### Calculated defect formation energy and maximum shift of a host atom of hydrogen interstitials

The table below lists the defect formation energy and maximum shift of a host atom of 11 hydrogen interstitials. All values were calculated with PET-OMat-S in UPET.

| crystal | crystal structure | defect | defect formation energy (eV) | max. shift of a host atom (Å) |
|---|---|---|---|---|
| MgGaN | P4/nmm | H interstitial, cell of 25 atoms | 0.25 | 0.355 |
| GaN | wurtzite | H interstitial, cell of 37 atoms | 1.49 | 0.657 |
| Sc2MnPt9 | P4/mmm | H interstitial, cell of 25 atoms | 0.35 | 0.044 |
| TiNbB2 | Amm2 | H interstitial, cell of 29 atoms | 0.03 | 0.046 |
| ZrTi2N3 | P-3m1 | H interstitial, cell of 25 atoms | 1.72 | 0.108 |
| AlInP2 | R3m | H interstitial, cell of 29 atoms | 1.14 | 0.671 |
| Mo3Si | Pm-3n | H interstitial, cell of 33 atoms | 0.97 | 0.085 |
| ZrWC | P3m1 | H interstitial, cell of 28 atoms | -0.65 | 0.054 |
| SnAs | rock salt | H interstitial, cell of 33 atoms | 0.89 | 0.254 |
| Os | hcp | H interstitial, +1.5% biaxial strain in the (0001) plane, cell of 37 atoms | 0.73 | 0.035 |
| SiC | wurtzite | H interstitial, cell of 49 atoms | 2.65 | 0.042 |

The maximum shift of a host atom does not follow the defect formation energy in any clear way for these crystals.

The defect energies are for neutral defects, with atoms exchanged with the pure elements.